### Calculation record: formation energy and density of states near the Fermi level of crystals that contain antimony

Listed below are 13 crystals that contain antimony with their formation energy and density of states near the Fermi level, calculated in VASP 6.6.1 at the SCAN level.

```
crystal      structure  formation energy (eV/atom)  DOS within 0.2 eV of the Fermi level (states/eV per atom)
InBSbN             R3m                      0.0508                                                       0.12
GaInSbN            R3m                      0.0766                                                       0.20
Li2InSb         P4/mmm                     -0.4180                                                       0.28
Li2CuSb        Heusler                     -0.2897                                                       0.31
Ta3Sb            Pm-3n                     -0.1685                                                       0.32
InNiSb    half-Heusler                     -0.2094                                                       0.34
Zr2AlSb3         P-4m2                     -0.6374                                                       0.35
Zr2GaSb3         P-4m2                     -0.6603                                                       0.35
SnSb            P6/mmm                      0.1030                                                       0.48
Zr2PdSb3         P-4m2                     -0.6749                                                       0.50
Zr2CuSb3         P-4m2                     -0.5264                                                       0.54
SnSb         CsCl type                      0.2134                                                       0.56
WSb2            I4/mcm                      0.3777                                                       0.64
```

WSb2 shows the highest formation energy in the table, 0.3777 eV/atom. The lowest formation energy, -0.6749 eV/atom, belongs to Zr2PdSb3. Within this table, knowing the density of states near the Fermi level of a crystal does not indicate its formation energy. Splitting the table gives 4 crystals that contain zirconium, with a mean formation energy of -0.6248 eV/atom. The other crystals average -0.0293 eV/atom.